We report the lattice parameter c, shear modulus and Poisson's ratio of 8 crystals of space group I4mm that contain oxygen. All values were computed with PBEsol in Quantum ESPRESSO.

| crystal | c (Å) | shear modulus (GPa) | Poisson's ratio |
|---|---|---|---|
| HfGeN2O | 10.4509 | 34.2 | 0.393 |
| ZrHfN2O | 10.9274 | 40.8 | 0.384 |
| HfTiN2O | 10.3718 | 43.5 | 0.382 |
| LaAlPbO4 | 12.5843 | 60.5 | 0.329 |
| BaLaAlO4 | 12.7493 | 71.2 | 0.291 |
| BaSrTiO4 | 12.9200 | 63.7 | 0.280 |
| CaLaAlO4 | 12.2168 | 90.3 | 0.271 |
| Ca4SbAsO | 15.9707 | 37.4 | 0.218 |

A larger lattice parameter c usually goes with a lower Poisson's ratio in this set. BaLaAlO4 and CaLaAlO4 form an exception. BaLaAlO4 leads in lattice parameter c, with 12.7493 Å against 12.2168 Å. Its Poisson's ratio is higher nonetheless, with 0.291 against 0.271.

The mean Poisson's ratio is 0.386 over the 3 crystals that contain hafnium. It is 0.278 over the remaining crystals. Among these crystals, the Poisson's ratio is highest for HfGeN2O (0.393). It is lowest for Ca4SbAsO (0.218).